# Calculated elastic constant C33, elastic constant C11 and Young's modulus of crystals that contain chlorine

The table below covers 12 crystals that contain chlorine. For each one it gives the elastic constant C33, elastic constant C11 and Young's modulus as I computed them with PBE in the unnamed plane-wave code.

```
crystal      structure  C33 (GPa)  C11 (GPa)  Young's modulus (GPa)
Hf2Si2PCl         P4mm        177     213.94                    188
Ca2BrCl3         P-6m2        105      29.59                     19
SrCaNCl            R3m         96     104.27                     80
BaCaNCl            R3m         89      79.72                     59
BaClF           P4/nmm         58      67.87                     47
LiCuCl2           P3m1         53      49.72                     27
RbNiCl3       P6_3/mmc         50      27.13                     12
SrPbCl4           R-3m         46      50.56                     33
CaClF           P4/nmm         43      95.66                     58
Cs2RbCl3        I4/mmm         28      20.73                     16
Cs2PtBr3Cl3        R3m         15      14.82                     12
CsAu3PCl          P3m1          9      28.98                      9
```

Hf2Si2PCl has the highest Young's modulus in the table at 188 GPa, and CsAu3PCl has the lowest Young's modulus at 9 GPa. I see a tendency for a higher elastic constant C11 to come with a higher Young's modulus, with a few entries that don't follow it. One case that doesn't fit is CsAu3PCl compared with Cs2RbCl3. The elastic constant C11 of CsAu3PCl is 28.98 GPa and that of Cs2RbCl3 is 20.73 GPa, but the Young's modulus of CsAu3PCl (9 GPa) is lower than the 16 GPa of Cs2RbCl3. I get a mean Young's modulus of 12 GPa for the 3 crystals that contain caesium and 58 GPa for all others.

These results don't settle whether each crystal can be made, and some of them are purely hypothetical.